Listed below are 10 crystals that contain magnesium with their longitudinal speed of sound and elastic constant C13, all calculated with PBEsol using the unnamed plane-wave code.

```
crystal      structure  longitudinal speed of sound (km/s)  C13 (GPa)
Mg2Zn2CdSe5      I-4m2                                4.19         47
SrMgO2          P4/mmm                                6.96         59
MgPb2Br6         P-31m                                2.97         28
Mg2GeSnP4          I-4                                5.61         54
BaMgGa3          I-4m2                                4.14         32
MgPt2W          P4/mmm                                4.57        134
MgHfSi        P6_3/mmc                                4.96         68
MgTe               R3m                                3.68         26
Mg2VGaP4           I-4                                5.62         59
MgTe         NiAs type                                4.07         29
```

A higher elastic constant C13 mostly goes with a higher longitudinal speed of sound in this table. The tendency does not hold for MgPt2W and SrMgO2. Although MgPt2W has a higher elastic constant C13, 134 GPa against 59 GPa, its longitudinal speed of sound of 4.57 km/s is lower than the 6.96 km/s of SrMgO2. SrMgO2 has the highest longitudinal speed of sound in the set, 6.96 km/s, while MgPb2Br6 has the lowest longitudinal speed of sound, 2.97 km/s.